Crystals of space group P4/nmm that contain sulfur compared by formation energy and volume per atom

The table below lists the formation energy and volume per atom of 10 crystals of space group P4/nmm that contain sulfur. All values were calculated with PBE+D3(BJ) in VASP.

| crystal | formation energy (eV/atom) | volume per atom (Å³) |
|---|---|---|
| GeSO | -0.421 | 13.521 |
| SnSO | -0.764 | 15.630 |
| LiTlSO | -0.684 | 15.826 |
| PbSO | -0.306 | 17.373 |
| NaHS | -0.754 | 17.773 |
| LuBiS2O | -1.771 | 20.687 |
| YBiS2O | -1.855 | 21.048 |
| Sb2S | 0.037 | 23.477 |
| WS3 | -0.110 | 28.347 |
| CsNaS | -1.198 | 29.387 |

The formation energy runs from -1.855 eV/atom for YBiS2O up to 0.037 eV/atom for Sb2S. Knowing the volume per atom of a crystal here does not tell you much about its formation energy. Look at the series GeSO -0.421 eV/atom, SnSO -0.764 eV/atom, PbSO -0.306 eV/atom. Only one element is swapped, each time for the next one down its group, yet the formation energy does not move in one direction throughout.